The following table gives calculated values of change in volume per atom and distance to the site's neighbours for 19 mercury-doped crystals. All calculations used GFN1-xTB and were run in tblite 0.8.0.

```
crystal     crystal structure                                                                defect  change in volume (%)  mean distance to neighbours (Å)
BP                   wurtzite                                            Hg-doped, cell of 72 atoms                 2.775                             2.33
AlGa2As2P               I-4m2                                            Hg-doped, cell of 30 atoms                 1.933                             2.68
GaAlAs2                    Cm                                            Hg-doped, cell of 24 atoms                 1.624                             2.66
AlGaInP3                 P3m1                                            Hg-doped, cell of 24 atoms                 1.457                             2.61
Ga5As4P                   R3m                                            Hg-doped, cell of 30 atoms                 1.378                             2.68
LiCdC12                P6/mmm                                            Hg-doped, cell of 56 atoms                 1.284                             3.73
Al2In5AsP6               Imm2                                            Hg-doped, cell of 28 atoms                 1.156                             2.64
Al4AsP3                  Amm2   Hg-doped, −1.2% biaxial strain in the (001) plane, cell of 32 atoms                 1.126                             2.62
AlGa4As5                  R3m                                            Hg-doped, cell of 30 atoms                 1.055                             2.69
GaInP2                 Pmn2_1                                            Hg-doped, cell of 32 atoms                 0.998                             2.59
AlGa2InP4               P-42m                                            Hg-doped, cell of 32 atoms                 0.980                             2.62
Al3Ga4As7                 R3m                                            Hg-doped, cell of 42 atoms                 0.948                             2.68
AlAs                   Cmc2_1   Hg-doped, −1% biaxial strain in the (10-10) plane, cell of 32 atoms                 0.943                             2.69
Al3GaP4                 P-43m                                            Hg-doped, cell of 32 atoms                 0.939                             2.64
AlGa5As6                 P3m1                                            Hg-doped, cell of 36 atoms                 0.810                             2.70
Ga3InAs4                 Amm2                                            Hg-doped, cell of 32 atoms                 0.733                             2.63
Al2AsP                    R3m  Hg-doped, +4.5% biaxial strain in the (0001) plane, cell of 28 atoms                 0.549                             2.74
AlInP2                    R3m                                            Hg-doped, cell of 28 atoms                −0.357                             2.60
InAs              zinc blende                                            Hg-doped, cell of 32 atoms                −0.419                             2.64
```

Knowing the distance to the site's neighbours of a crystal in this table says little about its change in volume per atom. The largest distance to the site's neighbours in the table belongs to Hg-doped LiCdC12, with 3.73 Å. The smallest belongs to Hg-doped BP, with 2.33 Å.